The table lists 13 point defects in crystals that contain hafnium. For each crystal it gives the maximum shift of a host atom and outward shift of the neighbours. All values were calculated with PET-OMat-S+D3(BJ) in UPET.

| crystal | crystal structure | defect | max. shift of a host atom (Å) | mean outward shift of neighbours (Å) |
|---|---|---|---|---|
| Hf5Se3S7 | P3m1 | Hf vacancy (site 2 of 5), cell of 44 atoms | 0.959 | −0.25 |
| HfSn3S8 | Cm | S vacancy (site 2 of 8), cell of 23 atoms | 1.166 | −0.08 |
| HfSnS4 | Imma | Hf-on-Sn antisite, cell of 24 atoms | 0.081 | −0.04 |
| ZrHf2Se6 | P-3m1 | Hf-on-Zr antisite, cell of 36 atoms | 0.018 | −0.02 |
| Rb2Hf2O5 | P4/mmm | Rb vacancy (20-fold site), cell of 35 atoms | 0.088 | 0.00 |
| HfSn3O8 | C222 | Sn vacancy (site 2 of 2), cell of 35 atoms | 0.441 | 0.16 |
| MgHfTa2O8 | C2 | Mg-on-Ta antisite (site 1 of 2), cell of 24 atoms | 0.214 | 0.16 |
| HfTi3O8 | C222 | Ti vacancy (site 1 of 2), cell of 35 atoms | 0.500 | 0.19 |
| Hf3N4 | Fd-3m | Hf vacancy (6-fold site), cell of 27 atoms | 0.203 | 0.20 |
| HfSe2 | CdI2 type | Se vacancy, cell of 26 atoms | 0.260 | 0.26 |
| HfNCl | R-3m | Cl-on-N antisite, +1.6% biaxial strain in the (0001) plane, cell of 24 atoms | 0.338 | 0.32 |
| ZrHfSeS3 | Pm | S vacancy (site 3 of 3), cell of 23 atoms | 0.342 | 0.34 |
| Ca4ZrHf3S12 | Pm | S vacancy (site 10 of 12), cell of 39 atoms | 0.443 | 0.44 |

The S vacancy in Ca4ZrHf3S12 has the largest outward shift of the neighbours in the table, at 0.44 Å. The Hf vacancy in Hf5Se3S7 has the smallest, at −0.25 Å. The outward shift of the neighbours does not follow the maximum shift of a host atom in any clear way here. The Sn vacancy in HfSn3O8 has a maximum shift of a host atom of 0.441 Å, and the S vacancy in Ca4ZrHf3S12 one of 0.443 Å. These are nearly equal. The outward shift of the neighbours is 0.16 Å for the Sn vacancy in HfSn3O8 but 0.44 Å for the S vacancy in Ca4ZrHf3S12.